**Crystals that contain aluminium: band gap and maximum zone-centre phonon frequency without LO shift**

For 16 crystals that contain aluminium, band gap and maximum zone-centre phonon frequency without LO shift were computed at the PBE+D3(BJ) level using CP2K and are summarized in the table.

| crystal | band gap (eV) | max. phonon at Γ, no LO shift (cm⁻¹) |
|---|---|---|
| Al2BiAs (P3m1) | 0.000 | 354 |
| AlInAs2 (R3m) | 0.491 | 352 |
| ZnAlCuSb2 (Pmmm) | 0.000 | 283 |
| ZnAlCuBi2 (Pmmm) | 0.000 | 241 |
| Al3In (I4/mmm) | 0.000 | 263 |
| Al2SbP (R3m) | 0.411 | 420 |
| GaAlSb2 (P-4m2) | 0.452 | 325 |
| GaAlAs2 (P-4m2) | 1.028 | 372 |
| Al2InSbAs2 (Imm2) | 0.522 | 348 |
| Al2AsN (P4/mmm) | 0.000 | 490 |
| ZnAlCuP2 (Pmmm) | 0.000 | 340 |
| Al2PN (Pmn2_1) | 0.299 | 629 |
| AlInSbN (P3m1) | 0.000 | 655 |
| Al2GaSbAs2 (Imm2) | 1.037 | 353 |
| Al3InSbAs3 (Ima2) | 0.639 | 364 |
| Al2GaAs3 (I-4m2) | 1.269 | 390 |

No clear relation between band gap and maximum zone-centre phonon frequency without LO shift is apparent in this set. Averaged over the 4 crystals that contain gallium, the band gap is 0.947 eV. The other crystals average 0.197 eV.